### Calculated transverse speed of sound and shear modulus for crystals of space group Pm-3m

Calculated values of transverse speed of sound and shear modulus follow for 13 crystals of space group Pm-3m. Method: PBEsol. Program: VASP 6.6.1. The calculations do not give the mean atomic mass. The formula fixes it.

<table>
<tr><th>crystal</th><th>mean atomic mass (u)</th><th>transverse speed of sound (km/s)</th><th>shear modulus (GPa)</th></tr>
<tr><td>SnPb3Se4</td><td>132</td><td>1.95</td><td>29.72</td></tr>
<tr><td>BaSr3Te4</td><td>114</td><td>2.02</td><td>20.46</td></tr>
<tr><td>Hf3TiN4</td><td>80</td><td>3.84</td><td>179.80</td></tr>
<tr><td>Sr3PbS4</td><td>75</td><td>2.63</td><td>32.53</td></tr>
<tr><td>Sc3PbC</td><td>71</td><td>3.60</td><td>82.87</td></tr>
<tr><td>Ca3SnSe4</td><td>69</td><td>2.64</td><td>31.39</td></tr>
<tr><td>Na3AgBr4</td><td>62</td><td>1.74</td><td>12.64</td></tr>
<tr><td>Ca3PbS4</td><td>57</td><td>3.03</td><td>37.15</td></tr>
<tr><td>Mg3PbS4</td><td>51</td><td>3.19</td><td>42.96</td></tr>
<tr><td>ZnFe3C</td><td>49</td><td>3.88</td><td>118.53</td></tr>
<tr><td>Zr3VC4</td><td>47</td><td>5.14</td><td>172.78</td></tr>
<tr><td>Na4ICl3</td><td>41</td><td>2.16</td><td>12.59</td></tr>
<tr><td>Mg4TeS3</td><td>40</td><td>3.67</td><td>45.61</td></tr>
</table>

Sorting by shear modulus roughly sorts by transverse speed of sound too. A higher shear modulus mostly means a higher transverse speed of sound. An exception: SnPb3Se4 has a higher shear modulus than Na4ICl3 (29.72 GPa, 12.59 GPa), but a lower transverse speed of sound (1.95 km/s, 2.16 km/s). The shear modulus of Hf3TiN4 is the highest in the set (179.80 GPa). The shear modulus of Na4ICl3 is the lowest (12.59 GPa).